We ran PBEsol calculations in Quantum ESPRESSO 7.5 on 10 crystals of space group F-43m that contain hydrogen, and the table shows the resulting lattice parameter a and band gap. While the other values are calculated, the mean atomic mass is read off from the composition given by the formula.

```
crystal,a (Å),band gap (eV),mean atomic mass (u)
CsKB6H6,9.1248,4.52,17.4
InBH4S,6.4755,0.00,23.1
BaAlCuH6,7.4294,0.00,26.0
BaCaFeH6,7.4182,1.15,26.6
BaZnFeH6,7.1222,1.37,29.4
BaGaCuH6,7.4190,0.00,30.7
BaSrFeH6,7.5747,1.06,31.9
MgFePbH6,6.9057,0.54,32.6
BaInCuH6,7.6687,0.00,35.7
SrCaOsH6,7.3613,2.51,36.0
```

The lattice parameter a ranges from 6.4755 Å for InBH4S up to 9.1248 Å for CsKB6H6. No clear trend links the lattice parameter a to the band gap in the data shown here. No steady trend appears in the series BaAlCuH6 7.4294 Å, BaGaCuH6 7.4190 Å, BaInCuH6 7.6687 Å: as one element is exchanged for the next one down its group, the lattice parameter a changes direction along the way. Calculations of this kind do not tell us whether all of these crystals can actually be made, and some of them exist only on paper.